## Crystals of three elements: volumes per atom

Here are 15 crystals of three elements with their volumes per atom. The values come from PBE calculations run in SIESTA 5.4.2. The mean atomic mass is taken from the formula, not from any of the calculations. As a rule, PBE gives slightly larger volumes than measured, and so slightly lower densities.

| crystal | structure | volume per atom (Å³) | mean atomic mass (u) |
|---|---|---|---|
| Mg3P2O8 | R-3m | 10.1 | 20.22 |
| Zr3HfAl12 | Amm2 | 17.4 | 48.50 |
| CdSn2O5 | Cmcm | 15.1 | 53.73 |
| ZrHfAl6 | Cmcm | 17.3 | 53.95 |
| HfTiC2 | P4/nmm | 11.5 | 62.59 |
| Ba2In2O5 | Ima2 | 17.9 | 64.92 |
| Si5Ge8Sn3 | Cm | 25.1 | 67.35 |
| TaMo2N3 | R32 | 10.5 | 69.15 |
| TaNb3P4 | C2 | 16.0 | 72.95 |
| Fe4Ni3Pt | P4/mmm | 12.1 | 74.32 |
| Ni2SbAs | P-6m2 | 16.3 | 78.52 |
| GaInSe3 | C2/m | 26.4 | 84.29 |
| SrCd2As2 | P-3m1 | 26.5 | 92.46 |
| NiPtGe2 | Pmc2_1 | 15.5 | 99.76 |
| Cu2AgPt | I-4m2 | 14.4 | 107.51 |

Comparing the mean atomic mass with the volume per atom across the table, there is no clear pattern. The volume per atom ranges from 10.1 Å³ for Mg3P2O8 up to 26.5 Å³ for SrCd2As2.